# Calculated defect formation energy and maximum shift of a host atom for oxygen vacancies

Below are calculated defect formation energy and maximum shift of a host atom for 10 oxygen vacancies. Method: MACE-MPA-0, program: MACE 0.3.16.

| crystal | crystal structure | defect | defect formation energy (eV) | max. shift of a host atom (Å) |
|---|---|---|---|---|
| Li4SO3 | P3m1 | O vacancy (site 1 of 3), cell of 31 atoms | 1.127 | 0.283 |
| Ba3LiRu2O9 | P6_3/mmc | O vacancy (6-fold site), cell of 29 atoms | 2.272 | 0.369 |
| SrIrO3 | Cmcm | O vacancy (4-fold site), cell of 29 atoms | 3.744 | 0.095 |
| CdAs2O6 | P-31m | O vacancy, cell of 26 atoms | 3.854 | 0.121 |
| ZrHfTi2O8 | Cmm2 | O vacancy (site 4 of 4), cell of 23 atoms | 4.899 | 0.304 |
| AlGa2InO6 | R3 | O vacancy (site 2 of 2), cell of 39 atoms | 5.222 | 0.276 |
| LaYAl2O6 | R32 | O vacancy (6-fold site), cell of 39 atoms | 6.274 | 0.325 |
| Hf3NbO8 | Pmm2 | O vacancy (site 6 of 6), cell of 23 atoms | 6.694 | 0.646 |
| Mg2Al3GaO8 | Cm | O vacancy (site 1 of 8), cell of 27 atoms | 7.056 | 0.286 |
| Al3GaO6 | Cm | O vacancy (site 5 of 6), cell of 39 atoms | 7.125 | 0.193 |

The O vacancy in Hf3NbO8 has the largest maximum shift of a host atom in the table at 0.646 Å, and the O vacancy in SrIrO3 the smallest at 0.095 Å. There is no clear trend linking maximum shift of a host atom to defect formation energy among these crystals. These are neutral defects, and the energies assume atoms are taken from or returned to the pure elements.